Debye temperature and elastic constant C44 of crystals of two elements from calculation

We calculated the Debye temperature and elastic constant C44 of 11 crystals of two elements with SevenNet-l3i5, using SevenNet, and collect the results in the table below. The mean atomic mass is included for reference and is fixed by the formula, independent of the calculations.

| crystal | structure | elastic Debye temperature (K) | mean atomic mass (u) | C44 (GPa) |
|---|---|---|---|---|
| WAs2 | I4/mcm | 286.84 | 111.23 | 47.3 |
| LuS | rock salt | 228.84 | 103.52 | 14.6 |
| AlRh | CsCl type | 348.13 | 64.95 | 89.9 |
| ZrC | rock salt | 669.76 | 51.62 | 134.8 |
| LuAl2 | cubic Laves | 295.88 | 76.31 | 40.1 |
| BeSe | zinc blende | 406.65 | 43.99 | 55.2 |
| Zn3Mo | Cu3Au type | 279.66 | 73.02 | 70.7 |
| MgO | rock salt | 826.83 | 20.15 | 115.6 |
| HfNb2 | cubic Laves | 90.87 | 121.43 | 2.7 |
| Ru3Sb | Cu3Au type | 266.12 | 106.24 | 51.4 |
| Ti3Ru5 | Im-3m | 372.47 | 81.12 | 70.3 |

In general, the Debye temperature decreases as the mean atomic mass increases, so that a higher mean atomic mass mostly goes with a lower Debye temperature. For WAs2 and LuS the trend is reversed: WAs2 has the higher mean atomic mass of the two (111.23 u against 103.52 u), while its Debye temperature is higher (286.84 K against 228.84 K). Another deviation is found when Ti3Ru5 is compared with Zn3Mo. The higher mean atomic mass belongs to Ti3Ru5 (81.12 u, compared with 73.02 u for Zn3Mo), but the Debye temperature of Ti3Ru5, 372.47 K, is higher than that of Zn3Mo, 279.66 K. Among the crystals considered, MgO has the highest Debye temperature (826.83 K), whereas HfNb2 has the lowest Debye temperature (90.87 K).